Change in volume per atom, maximum gap near the Fermi level and distance to the site's neighbours in a set of point defects in crystals that contain zirconium

The change in volume per atom, maximum gap near the Fermi level and distance to the site's neighbours shown below were not measured but calculated, with PBEsol in VASP 6.6.1, for 13 point defects in crystals that contain zirconium.

```
crystal     crystal structure                      defect  change in volume (%)  max. gap near the Fermi level (eV)  mean distance to neighbours (Å)
ZrSiO4                  F-43m   B-doped, cell of 24 atoms                 -3.69                                 4.7                           1.4621
Li4ZrO4                  Cmcm                     12.5% N                  2.03                                 3.0                           2.0974
Ba2Zr7O16                 R-3  Hf-doped, cell of 25 atoms                 -0.43                                 3.8                           2.0885
Sr2ZrTiO6                I4/m  Ta-doped, cell of 40 atoms                 -0.61                                 2.7                           1.9957
Zr2HfGeO8                 I-4   N-doped, cell of 24 atoms                  1.42                                 2.7                           2.1484
MgZrTiO5                 Amm2                       10% N                  1.38                                 1.6                           2.0968
ZrHf2TiO8               P-42m  Ta-doped, cell of 24 atoms                 -0.46                                 3.3                           2.1546
BaZrO3       cubic perovskite                     4.17% N                  0.37                                 2.4                           2.1125
Ba2ZrHfO6              P4/mmm  Sr-doped, cell of 30 atoms                 -0.59                                 3.3                           2.9179
ZrO2                     Pnma                     12.5% N                  1.13                                 2.8                           2.1348
Zr3HfO8                  Pmm2  Sn-doped, cell of 24 atoms                  0.84                                 3.9                           2.0111
ZrTi2Pb3O9                 Pm                     5.56% N                  0.20                                 1.7                           2.0916
ZrHfGe2O8               I-4m2  Sb-doped, cell of 36 atoms                  2.61                                 2.5                           1.9418
```

Of all the crystals listed, Sr-doped Ba2ZrHfO6 has the largest distance to the site's neighbours (2.9179 Å) and B-doped ZrSiO4 the smallest (1.4621 Å). If we compare the maximum gap near the Fermi level with the distance to the site's neighbours, no clear pattern appears in these data. It can also help to split the table into groups. The 3 crystals that contain barium have a mean distance to the site's neighbours of 2.3730 Å, while the rest have a mean of 2.0134 Å.